For 13 crystals that contain germanium I calculated the longitudinal speed of sound, elastic constant C13 and bulk modulus with PET-OMat-S, using UPET 0.3.1. The results are in the table.

<table>
<tr><th>crystal</th><th>structure</th><th>longitudinal speed of sound (km/s)</th><th>C13 (GPa)</th><th>bulk modulus (GPa)</th></tr>
<tr><td>Ac4CdHgGe2</td><td>R-3m</td><td>2.68</td><td>34.31</td><td>46.4</td></tr>
<tr><td>NiIrRuGe</td><td>P4mm</td><td>4.86</td><td>197.08</td><td>226.5</td></tr>
<tr><td>CoGe2</td><td>I4/mcm</td><td>5.19</td><td>62.74</td><td>126.2</td></tr>
<tr><td>Ni2Ge3</td><td>P-3m1</td><td>4.21</td><td>98.26</td><td>110.7</td></tr>
<tr><td>WMoSi2Ge2</td><td>P4mm</td><td>6.33</td><td>85.35</td><td>181.7</td></tr>
<tr><td>Ge2Sn3Pb</td><td>P3m1</td><td>3.15</td><td>23.45</td><td>36.2</td></tr>
<tr><td>ThRu2Ge2</td><td>I4/mmm</td><td>4.88</td><td>101.40</td><td>154.7</td></tr>
<tr><td>LaPd2Ge3</td><td>P6/mmm</td><td>3.85</td><td>71.47</td><td>94.9</td></tr>
<tr><td>GeSnTeSe</td><td>R3m</td><td>2.99</td><td>20.32</td><td>29.3</td></tr>
<tr><td>Co3SiGe</td><td>P-6m2</td><td>5.84</td><td>114.10</td><td>175.5</td></tr>
<tr><td>GePb3C2</td><td>P6_3mc</td><td>3.06</td><td>45.74</td><td>53.0</td></tr>
<tr><td>NiRuGe2</td><td>P4/mmm</td><td>4.71</td><td>139.36</td><td>163.5</td></tr>
<tr><td>CoPd3Si2Ge2</td><td>P4mm</td><td>5.09</td><td>110.16</td><td>146.0</td></tr>
</table>

Crystals with a higher longitudinal speed of sound mostly had a higher bulk modulus as well. CoGe2 and NiIrRuGe did not fit this. The longitudinal speed of sound of CoGe2 was higher (5.19 km/s against 4.86 km/s), but its bulk modulus was lower, 126.2 GPa against 226.5 GPa. Averaged over the 3 crystals that contain silicon, the longitudinal speed of sound was 5.75 km/s. For the others the mean was 3.96 km/s. Whether all of these crystals can be made was not something the calculations could show, and a few exist only on paper.